### Calculated densities of states near the Fermi level for crystals that contain aluminium

Using GPAW with LDA+SOC, the densities of states near the Fermi level were calculated for 13 crystals that contain aluminium, and the results are collected in the table below. The crystal structures used here had been relaxed beforehand with a different method, PBE. The column with the mean atomic mass follows from the formula alone and is not a calculated result.

| crystal | mean atomic mass (u) | DOS within 0.2 eV of the Fermi level (states/eV per atom) |
|---|---|---|
| La3AlC (Pm-3m) | 91.1 | 0.809 |
| LuZnAlPd (F-43m) | 93.4 | 0.423 |
| AlAgTe2 (R-3m) | 97.5 | 0.403 |
| AlAuTe2 (R-3m) | 119.8 | 0.468 |
| ScZnAlPd (F-43m) | 60.9 | 0.441 |
| AlPtW6 (Pm-3) | 165.6 | 0.525 |
| YZnAlPd (F-43m) | 71.9 | 0.429 |
| GaAlSb2 (C2/m) | 85.1 | 0.341 |
| La3AlB (Pm-3m) | 90.9 | 1.042 |
| Nb6AlSb (Pm-3) | 88.3 | 1.384 |
| Lu2Zr3Al3 (Amm2) | 88.1 | 0.838 |
| Y2Zr3Al3 (Amm2) | 66.6 | 0.855 |
| La3AlGe (Pm-3m) | 103.3 | 1.136 |

Comparing the density of states near the Fermi level with the mean atomic mass does not show a clear pattern in this table.